### Computed Poisson's ratio, elastic constant C33, Young's modulus and minimum direct gap of crystals of space group P-3m1

Listed below are 6 crystals of space group P-3m1. For each, the Poisson's ratio, elastic constant C33, Young's modulus and minimum direct gap were obtained by calculation with PW91 in SIESTA.

```
crystal  Poisson's ratio  C33 (GPa)  Young's modulus (GPa)  minimum direct gap (eV)
Sc2AlN3           0.2132        457                  352.7                     1.88
Sc2InN3           0.2440        362                  282.0                     2.14
Y2InN3            0.2651        289                  216.4                     1.94
MgZn2N2           0.3020        175                  151.7                     0.29
Mg3P2             0.2995        100                   72.3                     1.69
KAgCl2            0.3936         53                   18.4                     2.84
```

With respect to the Young's modulus, the extremes are Sc2AlN3 at 352.7 GPa and KAgCl2 at 18.4 GPa. Ordered by Young's modulus, the crystals fall in exactly the same sequence as when ordered by elastic constant C33.